The table below lists the band gaps of 6 crystals that contain oxygen, calculated with PBE+U+D3(BJ) in GPAW. Prior to these calculations, the crystal structures were relaxed with PBEsol. The mean atomic mass requires no calculation. It is obtained from the formula of each crystal.

| crystal | structure | band gap (eV) | mean atomic mass (u) |
|---|---|---|---|
| Cu2P2O7 | C2/m | 1.665 | 27 |
| Cu4SO | P-43m | 1.602 | 50 |
| Cu2O | Pn-3m | 0.811 | 48 |
| NaInO | P4/mmm | 0.000 | 51 |
| InAuO | Cmme | 0.000 | 109 |
| AlAuO2 | P3m1 | 0.000 | 64 |

As a general tendency, rather than a rule, the crystals with a higher mean atomic mass are those with a smaller band gap. Compared with Cu2O, Cu4SO has the higher mean atomic mass (50 u against 48 u) and nevertheless the larger band gap (1.602 eV against 0.811 eV), contrary to the tendency. With values of 50 u and 51 u, Cu4SO and NaInO are nearly alike in mean atomic mass, whereas their band gap of 1.602 eV and 0.000 eV sets them clearly apart. Separating the 3 crystals that contain copper from the remainder gives mean values of the band gap of 1.359 eV and 0.000 eV, respectively.